## Results for films with (110) faces that contain platinum: density of states near the Fermi level, work function and surface energy

This table holds calculated density of states near the Fermi level, work function and surface energy for 7 films with (110) faces that contain platinum. The calculations used PBEsol and were run in GPAW 26.7.0.

```
crystal         crystal structure   film  DOS within 0.2 eV of the Fermi level (states/eV per atom)  work function (eV)  surface energy (J/m²)
MnFe3NiPt(110)               P4mm  3.6 Å                                                       1.16               4.706                  2.710
FeCoPt2(110)                 Pmmm  6.5 Å                                                       1.00               5.246                  2.049
Fe2NiPt(110)                 Pmmm  6.3 Å                                                       0.85               5.114                  2.220
Al5Ni4Pt(110)              P4/mmm  6.1 Å                                                       0.47               4.819                  1.674
CdPtPb(110)          half-Heusler  9.2 Å                                                       0.46               4.279                  0.900
Li2GaPt(110)                F-43m  6.3 Å                                                       0.43               3.736                  1.089
LiMgPtSn(110)               F-43m  9.1 Å                                                       0.33               3.610                  1.043
```

At the top of the density of states near the Fermi level range is MnFe3NiPt(110) with 1.16 states/eV per atom, and at the bottom is LiMgPtSn(110) with 0.33 states/eV per atom. Where the surface energy is higher, the density of states near the Fermi level is mostly higher too. Against this trend, Fe2NiPt(110) has a density of states near the Fermi level of 0.85 states/eV per atom, which is lower than the 1.00 states/eV per atom of FeCoPt2(110), although its surface energy of 2.220 J/m² is higher than the 2.049 J/m² of FeCoPt2(110).